# Crystals of space group P3m1 that contain arsenic: calculated minimum optical phonon frequency, maximum zone-centre phonon frequency without LO shift and lattice parameter a

We calculated the minimum optical phonon frequency, maximum zone-centre phonon frequency without LO shift and lattice parameter a of 12 crystals of space group P3m1 that contain arsenic using PET-MAD-S 1.6+D3(BJ) as implemented in UPET, and the results are collected in the following table.

```
crystal	min. optical phonon at Γ (cm⁻¹)	max. phonon at Γ, no LO shift (cm⁻¹)	a (Å)
CaZnAsI	-36	280	4.238
Ga8As7P	30	361	3.953
CuBiAsCl	35	250	3.882
AlTlAsP	54	377	4.095
Ga2InAs3	45	258	4.075
In3SbAsP	36	306	4.334
AlIn2As3	41	365	4.190
Al3Sb2As	47	362	4.227
Al2SbAs	62	357	4.157
GaInAs2	53	247	4.128
Al2GaAs3	62	384	3.994
GaAlAs2	69	368	3.981
```

Comparing the lattice parameter a with the minimum optical phonon frequency, we find no clear trend in this table. A mean lattice parameter a of 4.239 Å is found for the 3 crystals that contain antimony, against 4.060 Å for the remaining crystals. The table gives phonon frequencies, and any entry with a negative sign should be read as an imaginary frequency. Such a frequency shows that the structure, as given, is not stable.